## Crystals that contain germanium compared by band gaps

Calculated values of band gaps are tabulated for 14 crystals that contain germanium. The method is PBE0 and the unnamed program. The geometries used here come from relaxations with r2SCAN. The mean atomic mass column is obtained from the formula, not from the calculations.

```
crystal     structure  mean atomic mass (u)  band gap (eV)
Li4GeCO6           C2                 17.37           7.07
Hf3GeO8         P-43m                 61.34           6.87
HfGe3O8         P-42m                 43.70           4.32
Zr3GeO8          Pmmm                 39.52           3.26
Ge3Sn9O16        C222                 55.08           2.92
Zn2SiGeP4         I-4                 44.42           2.55
ZnGeO2           R-3m                 42.50           1.87
Sc2GeTe3Se       Imm2                 89.19           1.42
Sc2GeTe4        I-4m2                 96.13           1.40
Zn2SiGeSb4        I-4                 89.81           1.28
Sc2GeTe2S2       Imm2                 68.84           0.77
GeBi2Te3Se       Imm2                136.05           0.58
GeBi2Te2S2      I-4m2                115.70           0.56
GeBi2Te4        I-4m2                143.00           0.40
```

Of all the entries, Li4GeCO6 has the largest band gap, at 7.07 eV. The smallest is that of GeBi2Te4, at 0.40 eV. There is a general tendency for the mean atomic mass to decrease as the band gap increases. Hf3GeO8 and ZnGeO2 go against this: Hf3GeO8 has the larger band gap (6.87 eV against 1.87 eV), yet its mean atomic mass is higher (61.34 u against 42.50 u). For the 6 crystals that contain oxygen, the mean band gap is 4.38 eV. The remaining crystals give 1.12 eV.